For 9 crystals with the cubic Laves structure we calculated elastic constant C44 and formation energy with r2SCAN, using VASP, and collected the results in the table.

```
crystal  C44 (GPa)  formation energy (eV/atom)
YNi2            60                     −0.3859
TaV2            28                     −0.1203
ScAl2           74                     −0.5436
ThPt2           84                     −1.0700
HfW2           114                     −0.1755
YAl2            60                     −0.5949
SrPd2           43                     −0.6655
ThIr2          100                     −0.8879
LaAl2           45                     −0.5485
```

Sorting the crystals by elastic constant C44 leaves the formation energies without a clear trend.